Notes on minimum direct gaps of crystals that contain selenium

For 9 crystals that contain selenium I calculated the minimum direct gaps with r2SCAN+rVV10, using VASP. The results are in the table. Before these calculations I had relaxed all crystal structures with PBE+D3(BJ). The mean atomic mass in the table is not a calculated result. It follows from the formula.

```
crystal	minimum direct gap (eV)	mean atomic mass (u)
WMo3SeS7 (P3m1)	1.353	65
SiSnSe3S (P3m1)	0.820	69
W3MoSe2S6 (Imm2)	1.320	83
GeSn2Se6 (C2/m)	0.361	87
HfSnSe4 (C2/m)	1.016	102
Bi2Sb2Te5Se (Cm)	0.212	138
W4Se7S (Pm)	1.220	110
As2Se3 (P2_1/c)	1.283	77
Al4TeSe2S (P3m1)	1.842	53
```

Sorting by mean atomic mass roughly reverses the order by minimum direct gap, since higher mean atomic masses tend to come with smaller minimum direct gaps. I note W3MoSe2S6 against SiSnSe3S as an exception: the mean atomic mass is 83 u vs. 69 u, so the mean atomic mass of W3MoSe2S6 is higher, while its minimum direct gap, 1.320 eV, is larger than the 0.820 eV I get for SiSnSe3S. I get the largest minimum direct gap for Al4TeSe2S, at 1.842 eV, and the smallest minimum direct gap for Bi2Sb2Te5Se, at 0.212 eV. Among the entries, 5 crystals contain sulfur. Their mean minimum direct gap is 1.311 eV, while the others average 0.718 eV. Whether every crystal here can actually be made is not something these calculations show. Some are only known on paper.